**Results for surface energy and density of states near the Fermi level of films with (010) faces**

The surface energy and density of states near the Fermi level of 10 films with (010) faces have been calculated with PBE, using CP2K. The results are collected in the following table.

| crystal | crystal structure | film | surface energy (J/m²) | DOS within 0.2 eV of the Fermi level (states/eV per atom) |
|---|---|---|---|---|
| AlNiCu(010) | Cm | 8.2 Å | 1.678 | 0.57 |
| TiMo2(010) | Fmmm | 11.4 Å | 2.408 | 1.09 |
| TiMo(010) | Cmmm | 11.7 Å | 2.169 | 1.22 |
| Ni2SiGe(010) | Pmc2_1 | 11.5 Å | 1.890 | 0.52 |
| V2C(010) | Pbcn | 8.6 Å | 3.351 | 0.83 |
| VW2Si4Ge2(010) | Fmmm | 15.9 Å | 1.934 | 0.54 |
| PdWSi(010) | Pnma | 5.5 Å | 2.006 | 0.72 |
| Al2Ni3Sb2(010) | Cm | 5.9 Å | 1.083 | 0.59 |
| NaY2ScS4(010) | C2/m | 7.7 Å | 0.941 | 0.44 |
| TiNbO4(010) | Cmmm | 3.4 Å | 0.980 | 0.51 |

A tendency is seen for the surface energy to rise with the density of states near the Fermi level: a higher density of states near the Fermi level mostly goes with a higher surface energy. Against the trend, a higher density of states near the Fermi level is found for TiMo(010) than for V2C(010) (1.22 states/eV per atom and 0.83 states/eV per atom), whereas the surface energy of TiMo(010) is lower: 2.169 J/m², compared with 3.351 J/m². For the 3 entries that contain titanium, the mean density of states near the Fermi level comes to 0.94 states/eV per atom. The other entries give a mean of 0.60 states/eV per atom. The lowest density of states near the Fermi level was calculated for NaY2ScS4(010) and the highest for TiMo(010), with values of 0.44 states/eV per atom and 1.22 states/eV per atom respectively.